Here we look at 9 films with (100) faces. For each one, the density of states near the Fermi level, work function, mean nearest-neighbour distance and surface energy were computed with RPBE, using SIESTA, and the results are collected in the table.

```
crystal,crystal structure,film,DOS within 0.2 eV of the Fermi level (states/eV per atom),work function (eV),mean nearest-neighbour distance (Å),surface energy (J/m²)
VMnO4(100),Cmmm,12.6 Å,0.301,6.260,1.8512,0.5
Si2C(100),Imm2,4.8 Å,0.548,5.056,1.9558,1.7
NiSi(100),Pnma,10.2 Å,0.395,4.572,2.3114,2.0
HfWO4(100),Cmmm,10.2 Å,0.478,4.503,1.9877,0.8
WMoSi4(100),C2/m,7.8 Å,0.575,4.362,2.5723,2.3
CuAg2Sn(100),Pmmn,9.4 Å,0.301,4.168,2.8847,0.6
InNi2Sb(100),Pmn2_1,7.6 Å,0.626,4.092,2.5880,1.0
ZrNiGe2(100),Pmn2_1,5.9 Å,0.669,3.963,2.5784,1.1
Ti7C2N5(100),C2/m,9.4 Å,0.351,2.665,2.0442,1.9
```

Sort the rows by mean nearest-neighbour distance and the work function mostly drops as you go, so a larger mean nearest-neighbour distance usually means a smaller work function. Not every pair follows this rule. CuAg2Sn(100) has a larger mean nearest-neighbour distance than Ti7C2N5(100) (2.8847 Å against 2.0442 Å), yet its work function is larger: 4.168 eV against 2.665 eV. The largest mean nearest-neighbour distance belongs to CuAg2Sn(100) (2.8847 Å), the smallest to VMnO4(100) (1.8512 Å).